Silicon vacancies compared by maximum shift of a host atom and outward shift of the neighbours

Using PBE in VASP, we obtained the maximum shift of a host atom and outward shift of the neighbours of 11 silicon vacancies. The table shows them.

\begin{tabular}{lrrrr}
\hline
crystal & crystal structure & defect & max. shift of a host atom (Å) & mean outward shift of neighbours (Å) \\
\hline
Si & C2/m & Si vacancy (site 3 of 4), cell of 47 atoms & 0.40 & -0.3 \\
Si2Sn & P3m1 & Si vacancy (next to 1 Si and 3 Sn), cell of 23 atoms & 0.24 & -0.2 \\
SnSiO4 & C222\_1 & Si vacancy, cell of 23 atoms & 0.77 & -0.3 \\
Si2Ge & Cm & Si vacancy (site 2 of 8), cell of 23 atoms & 0.87 & 0.2 \\
NiIrSi2 & Pmn2\_1 & Si vacancy (site 2 of 2), cell of 31 atoms & 0.12 & 0.0 \\
Si3Ge2Sn2C3 & P3m1 & Si vacancy (site 3 of 3), cell of 29 atoms & 1.00 & 1.0 \\
SiGeO4 & Cmmm & Si vacancy, cell of 23 atoms & 0.20 & 0.1 \\
Si3GeO8 & P2/m & Si vacancy (site 2 of 2), cell of 47 atoms & 0.18 & 0.1 \\
SiO2 & P4\_2/mnm & Si vacancy, −3.6\% biaxial strain in the (001) plane, cell of 23 atoms & 0.12 & 0.1 \\
Ni2Si & antifluorite & Si vacancy, cell of 23 atoms & 0.06 & -0.1 \\
SiC & P6\_3mc & Si vacancy (site 1 of 2), −1.5\% biaxial strain in the (0001) plane, cell of 31 atoms & 0.24 & 0.2 \\
\hline
\end{tabular}

No clear trend connects the maximum shift of a host atom with the outward shift of the neighbours in this set.